Films with (001) faces: calculated surface energy, mean nearest-neighbour distance and density of states near the Fermi level

The table lists the surface energy, mean nearest-neighbour distance and density of states near the Fermi level of 12 films with (001) faces, calculated with PBE in VASP 6.6.1.

```
crystal,crystal structure,film,surface energy (J/m²),mean nearest-neighbour distance (Å),DOS within 0.2 eV of the Fermi level (states/eV per atom)
In(001),fcc,12.0 Å,0.3,3.3874,0.552
Mg2Cd(001),Cmcm,5.0 Å,0.6,3.0772,0.409
YSb(001),rock salt,18.6 Å,0.5,3.0700,0.119
Li3Mg2(001),C2/m,8.9 Å,0.7,2.8698,0.527
TiAl2(001),I4_1/amd,6.0 Å,1.6,2.7438,0.444
WMo2(001),Fmmm,13.5 Å,2.9,2.6940,0.777
PdSb2(001),Pa-3,9.8 Å,0.5,2.6614,0.426
NiCu6(001),C2/m,7.6 Å,1.6,2.5074,0.453
Al4Ni3(001),C2/m,9.1 Å,1.4,2.3984,0.566
V2Cl(001),C222,23.0 Å,3.9,2.3940,1.352
CoMo2S4(001),C2/m,10.8 Å,1.7,2.2720,0.766
CuS(001),Cmcm,5.5 Å,0.6,2.2075,0.649
```

In general, the surface energy is higher where the density of states near the Fermi level is higher. CuS(001) has a higher density of states near the Fermi level than TiAl2(001), 0.649 states/eV per atom against 0.444 states/eV per atom. Its surface energy is nevertheless lower, 0.6 J/m² against 1.6 J/m². A similar exception appears for In(001) relative to Mg2Cd(001). Its density of states near the Fermi level is higher (0.552 states/eV per atom against 0.409 states/eV per atom), while its surface energy is lower (0.3 J/m² against 0.6 J/m²).